### Sheets that contain tantalum, calculated mean nearest-neighbour distance, electron affinity and band gap

We ran PBE calculations in CP2K 2026.2 for 7 sheets that contain tantalum. The table shows the resulting mean nearest-neighbour distance, electron affinity and band gap.

| crystal | mean nearest-neighbour distance (Å) | electron affinity (eV) | band gap (eV) |
|---|---|---|---|
| TaRhS4 | 2.3896 | 5.458 | 0.5 |
| TaSeSI2 | 2.5745 | 3.716 | 1.3 |
| TaIBrO | 2.3390 | 4.061 | 0.9 |
| Ta2PdS6 | 2.4205 | 5.648 | 0.0 |
| TaNbSe2S2I4 | 2.5750 | 3.769 | 1.4 |
| TaReSe4 | 2.5444 | 4.086 | 1.1 |
| TaRhSe4 | 2.5229 | 4.930 | 0.2 |

On the whole, the band gap is smaller in crystals whose electron affinity is larger. TaRhS4 breaks the pattern when set beside TaRhSe4. Its electron affinity is larger (5.458 eV against 4.930 eV). Its band gap, however, is larger (0.5 eV against 0.2 eV). The electron affinity ranges from 3.716 eV for TaSeSI2 to 5.648 eV for Ta2PdS6. Among the entries, 3 contain iodine. Their electron affinity averages 3.849 eV, while the other crystals average 5.030 eV.